## Calculated band gaps for crystals that contain caesium

The band gaps shown for these 16 crystals that contain caesium come from PBE0 calculations run in VASP 6.6.1. All structures come from an earlier relaxation with PBEsol. Unlike the other columns, the mean atomic mass follows directly from the formula.

| crystal | structure | mean atomic mass (u) | band gap (eV) |
|---|---|---|---|
| CsKMnF6 | F-43m | 37.9 | 6.24 |
| CsRbNaScF6 | P4_2/mmc | 40.0 | 10.21 |
| Cs2NaInF6 | Fm-3m | 51.8 | 8.62 |
| CsMgCl3 | P6_3/mmc | 52.7 | 7.55 |
| Cs2CuSbF6 | P4/mmm | 56.5 | 2.31 |
| CsLiS | P4/nmm | 57.3 | 4.25 |
| Cs2RbInF6 | Fm-3m | 58.0 | 8.33 |
| Cs2TiCl6 | Fm-3m | 58.5 | 4.39 |
| Cs2ScCuCl6 | P-3m1 | 58.7 | 4.36 |
| CsNaS | P4/nmm | 62.7 | 4.36 |
| Cs2ScAgCl6 | Fm-3m | 63.1 | 5.65 |
| Cs2TaNbO6 | Fm-3m | 63.6 | 3.41 |
| CsKS | P4/nmm | 68.0 | 4.16 |
| CsPbCl3 | I4/mcm | 89.3 | 3.59 |
| Cs2PtBr6 | Fm-3m | 104.5 | 3.10 |
| Cs2PtI6 | Fm-3m | 135.8 | 1.90 |

CsRbNaScF6 has the largest band gap in the table (10.21 eV). The smallest belongs to Cs2PtI6 (1.90 eV). As a rule, the mean atomic mass is lower where the band gap is larger, with some exceptions. Cs2ScAgCl6 runs against this: its band gap is larger than that of Cs2CuSbF6 (5.65 eV against 2.31 eV), yet its mean atomic mass is higher (63.1 u against 56.5 u).